## Maximum zone-centre phonon frequency without LO shift and Poisson's ratio: calculated values for crystals of the Cu3Au type

The table lists the maximum zone-centre phonon frequency without LO shift and Poisson's ratio of 6 crystals of the Cu3Au type, calculated with PBEsol in Quantum ESPRESSO.

| crystal | max. phonon at Γ, no LO shift (cm⁻¹) | Poisson's ratio |
|---|---|---|
| Mg3Pd | 324.8 | 0.2984 |
| LiGa3 | 320.2 | 0.3146 |
| TiZn3 | 267.1 | 0.3090 |
| ZrZn3 | 225.8 | 0.2968 |
| TiRh3 | 224.6 | 0.2712 |
| HfZn3 | 196.6 | 0.3120 |

No crystal in the table exceeds the Poisson's ratio of LiGa3, which is 0.3146, and none falls below that of TiRh3, which is 0.2712. Here the maximum zone-centre phonon frequency without LO shift and the Poisson's ratio do not vary together in any recognizable way. The members of the series TiZn3 0.3090, ZrZn3 0.2968, HfZn3 0.3120 differ in a single element, taken from successive periods of one group. Their Poisson's ratios go up at some steps and down at others.